The density of states near the Fermi level and work function of films that contain silicon as calculated

Using SIESTA with RPBE, the density of states near the Fermi level and work function were calculated for 15 films that contain silicon, and the table below presents them side by side. The structures used here were not relaxed with the same method but had been relaxed beforehand with PBE.

```
crystal          crystal structure    film  DOS within 0.2 eV of the Fermi level (states/eV per atom)  work function (eV)
HfSi(100)                     Pnma   3.4 Å                                                       0.79               2.545
CaMnSi(100)                 P4/nmm   9.8 Å                                                       0.78               2.712
LaMnSi2(001)                  Cmcm   6.0 Å                                                       0.50               3.129
HfTiSi4(110)                  F222   4.3 Å                                                       0.45               3.260
ZrTiSi2(010)                Pmc2_1   5.2 Å                                                       1.20               3.517
HfTiSi2Ge2(100)                 C2   6.6 Å                                                       0.59               3.862
MnSi(001)                    P2_13   9.0 Å                                                       0.56               3.955
TiNiSi4(11-20)                R-3m   3.7 Å                                                       0.50               3.986
SiSn(100)                    I-4m2  10.7 Å                                                       0.44               4.125
Ni2SiGe(010)                P2_1/m   5.1 Å                                                       0.55               4.180
NiSi(001)                     Pnma   8.5 Å                                                       0.52               4.277
WMoSi4(100)                   C2/m   8.1 Å                                                       0.54               4.315
Pt2SiGe(010)                P2_1/m   7.4 Å                                                       0.38               4.459
PtSi(100)                     Pnma   8.5 Å                                                       0.35               4.762
Ni2RuSi6(110)                 Immm  12.7 Å                                                       0.29               4.805
```

The density of states near the Fermi level ranges from 0.29 states/eV per atom for Ni2RuSi6(110) up to 1.20 states/eV per atom for ZrTiSi2(010), so these two crystals mark the lowest and the highest density of states near the Fermi level in the table. A general trend links the two properties, in that a larger work function usually comes with a lower density of states near the Fermi level. Ni2SiGe(010) and HfTiSi4(110) run against this tendency. Ni2SiGe(010) has the larger work function (4.180 eV against 3.260 eV), while its density of states near the Fermi level of 0.55 states/eV per atom is higher than the 0.45 states/eV per atom of HfTiSi4(110). Likewise, MnSi(001) has a larger work function than LaMnSi2(001), at 3.955 eV compared with 3.129 eV, and yet the density of states near the Fermi level of MnSi(001) (0.56 states/eV per atom) is higher than that of LaMnSi2(001) (0.50 states/eV per atom).